### Calculated maximum atomic spin moments for crystals of space group I4mm that contain platinum

This table holds maximum atomic spin moments for 6 crystals of space group I4mm that contain platinum. The values come from PBEsol calculations run in Quantum ESPRESSO. The mean atomic mass needs no calculation, since the formula already fixes it.

| crystal | max. spin moment of an atom (μB) | mean atomic mass (u) |
|---|---|---|
| Fe2CoPt2 | 2.77 | 112 |
| Fe2NiPt2 | 2.81 | 112 |
| FeCoPt | 2.77 | 103 |
| AlCoPt | 0.81 | 94 |
| Fe2Ni2Pt | 2.72 | 85 |
| Al8CoPtRh4Ru2 | 0.42 | 68 |

Of all entries, Fe2NiPt2 has the largest maximum atomic spin moment (2.81 μB) and Al8CoPtRh4Ru2 the smallest maximum atomic spin moment (0.42 μB). In most pairs, the crystal with the higher mean atomic mass also has the larger maximum atomic spin moment. Compare AlCoPt with Fe2Ni2Pt. With 94 u, AlCoPt has a higher mean atomic mass than Fe2Ni2Pt (85 u), and still its maximum atomic spin moment of 0.81 μB is smaller than that of Fe2Ni2Pt, which is 2.72 μB.